For 7 films with (001) faces that contain tin, the table lists the mean nearest-neighbour distance and work function as computed with PBEsol. I ran all calculations in SIESTA 5.4.2.

```
crystal	crystal structure	film	mean nearest-neighbour distance (Å)	work function (eV)
CuAuSn(001)	I4/mmm	6.5 Å	2.7091	4.5
Sn(001)	fcc	9.5 Å	3.2581	4.1
AuSn4(001)	Ccce	10.0 Å	2.7955	4.2
Au3Sn8Bi4(001)	–	10 Å, Bi at the surface	2.8255	3.8
Ti3AlGaSn(001)	–	14 Å, Sn at the surface	2.7513	4.1
Au3Sn8Sb4(001)	–	10 Å, Sb at the surface	2.8227	4.2
BaSn(001)	Cmcm	9.5 Å	3.2656	2.6
```

A larger work function mostly goes along with a smaller mean nearest-neighbour distance in this set. An exception is found for Au3Sn8Sb4(001) and Ti3AlGaSn(001): the work function of Au3Sn8Sb4(001) is larger (4.2 eV against 4.1 eV), yet its mean nearest-neighbour distance is larger (2.8227 Å against 2.7513 Å). I find the largest mean nearest-neighbour distance for BaSn(001) and the smallest for CuAuSn(001), at 3.2656 Å and 2.7091 Å respectively.